This data set lists the minimum direct gap and mean nearest-neighbour distance of 10 sheets that contain bismuth. All values were calculated with r2SCAN in GPAW.

| crystal | minimum direct gap (eV) | mean nearest-neighbour distance (Å) |
|---|---|---|
| BiI3 | 3.0 | 3.1027 |
| BiSbI6 | 2.7 | 3.0530 |
| GeBi2Te3Se | 0.6 | 2.9839 |
| GeBi2Se4 | 0.6 | 2.8195 |
| Tl2Pt4Bi3I3 | 1.4 | 2.7611 |
| ScGeBiSe4 | 1.4 | 2.7606 |
| BiSbS3 | 1.5 | 2.7394 |
| Tl2Pt4Bi3Br3 | 1.5 | 2.7159 |
| Tl2Pt4Bi3Cl3 | 1.6 | 2.6533 |
| InGeBiS4 | 1.0 | 2.6134 |

Within this table, minimum direct gap and mean nearest-neighbour distance show no clear relationship. Of the crystals in the table, 3 contain iodine. Their mean minimum direct gap is 2.4 eV, whereas the others average 1.2 eV.